# Computed maximum shift of a host atom and outward shift of the neighbours of carbon vacancies

Using PBEsol in GPAW, we calculated the maximum shift of a host atom and outward shift of the neighbours of 10 carbon vacancies, which the table below summarizes.

```
crystal,crystal structure,defect,max. shift of a host atom (Å),mean outward shift of neighbours (Å)
Si8GeC3,P3m1,"C vacancy (site 2 of 3), cell of 35 atoms",1.5,-0.219
Al2TeC,R3m,"C vacancy, cell of 27 atoms",0.7,0.125
Al8Si3C3,Cm,"C vacancy (site 3 of 3), cell of 27 atoms",0.7,-0.054
SiC3,R3m,"C vacancy (next to 3 C and 1 Si), −0.75% biaxial strain in the (0001) plane, cell of 27 atoms",0.4,0.099
Ga13C2,R-3m,"C vacancy, cell of 29 atoms",0.3,-0.259
SiC,Amm2,"C vacancy (next to 2 C), +3% biaxial strain in the (001) plane, cell of 31 atoms",0.3,0.221
SnC,I-4m2,"C vacancy, −1.5% biaxial strain in the (001) plane, cell of 31 atoms",0.2,-0.093
Si5Ge2C,Pmm2,"C vacancy, cell of 31 atoms",0.2,-0.072
Na4CaCS,P-6m2,"C vacancy, cell of 27 atoms",0.2,0.163
Si4SnC5,Cm,"C vacancy (site 4 of 5), cell of 29 atoms",0.1,-0.005
```

The largest outward shift of the neighbours in the set belongs to the C vacancy in SiC, at 0.221 Å, while the C vacancy in Ga13C2 has the smallest outward shift of the neighbours, at -0.259 Å. Across these crystals, the maximum shift of a host atom does not follow the outward shift of the neighbours in any clear way.